Band gap, surface energy, electron affinity and ionisation energy of films with (100) faces

This table holds band gap, surface energy, electron affinity and ionisation energy for 10 films with (100) faces. The values come from PBE calculations run in Quantum ESPRESSO 7.5.

| crystal | crystal structure | film | band gap (eV) | surface energy (J/m²) | electron affinity (eV) | ionisation energy (eV) |
|---|---|---|---|---|---|---|
| BaClF(100) | P4/nmm | 4.4 Å | 5.58 | 0.273 | 1.82 | 7.4 |
| Si2CN4(100) | Aea2 | 8.3 Å | 3.65 | 1.209 | 2.86 | 6.5 |
| LaNbSi2O8(100) | I-4m2 | 6.9 Å | 2.48 | 0.386 | 4.64 | 7.1 |
| TiO2(100) | Pbcn | 9.2 Å | 2.39 | 1.075 | 5.37 | 7.8 |
| LiMnAsO4(100) | I-4 | 10.0 Å | 1.65 | 0.517 | 4.44 | 6.1 |
| MgGeN2(100) | Pna2_1 | 11.1 Å | 1.27 | 1.588 | 3.55 | 4.8 |
| GeSe2(100) | Fdd2 | 6.9 Å | 1.14 | 0.268 | 4.22 | 5.4 |
| CaPbB4C4(100) | I422 | 5.4 Å | 0.77 | 1.911 | 3.85 | 4.6 |
| Al2GaP3(100) | I-4m2 | 5.8 Å | 0.51 | 0.905 | 5.07 | 5.6 |
| CuBiSeO(100) | P4/nmm | 4.0 Å | 0.41 | 0.321 | 3.49 | 3.9 |

The ionisation energy and the band gap tend to rise together: a higher ionisation energy usually comes with a larger band gap. Compare TiO2(100) with Si2CN4(100). With 7.8 eV, TiO2(100) has a higher ionisation energy than Si2CN4(100) (6.5 eV), and still its band gap of 2.39 eV is smaller than that of Si2CN4(100), which is 3.65 eV. BaClF(100) tops the table in band gap with 5.58 eV, while CuBiSeO(100) comes last with 0.41 eV.